## Table of net spin moment per atom, degree of spin polarisation near the Fermi level and density of states near the Fermi level for crystals that contain chromium

Calculations with LDA in Quantum ESPRESSO 7.5 gave the net spin moment per atom, degree of spin polarisation near the Fermi level and density of states near the Fermi level of the 9 crystals that contain chromium listed here. Structural relaxation had been carried out earlier with a different method, rev-vdW-DF2. Unlike the other columns, the mean atomic mass was derived from the formula rather than calculated.

```
crystal     structure  mean atomic mass (u)  net moment per atom (μB)  degree of spin polarisation (%)  DOS within 0.2 eV of the Fermi level (states/eV per atom)
CrFeBr4            Cm                  71.2                     1.312                             32.6                                                       0.88
CrFeI4             Cm                 102.6                     1.306                             19.0                                                       1.19
Cr2SbTe2     P6_3/mmc                  96.2                     1.085                             51.7                                                       0.41
Cr2GePbO6        P4mm                  48.0                     0.400                             99.4                                                       0.41
NbCrSe2S2        P2/m                  61.2                     0.369                             14.9                                                       0.50
CrRuBr3Cl3         R3                  62.4                     0.257                             86.4                                                       0.79
Ti2CrSe4S2       P3m1                  58.6                     0.237                             46.2                                                       0.45
CrNiBr3Cl3         R3                  57.1                     0.225                             58.8                                                       0.79
VCrSe2S2         P3m1                  54.2                     0.073                             10.8                                                       0.49
```

Crystals with a larger net spin moment per atom tended to have a higher mean atomic mass as well. Compared with Ti2CrSe4S2, Cr2GePbO6 had a larger net spin moment per atom, 0.400 μB against 0.237 μB, but a lower mean atomic mass, 48.0 u against 58.6 u, contrary to the tendency. CrFeBr4 and CrFeI4 had nearly the same net spin moment per atom, 1.312 μB and 1.306 μB, but clearly different values of mean atomic mass, 71.2 u and 102.6 u.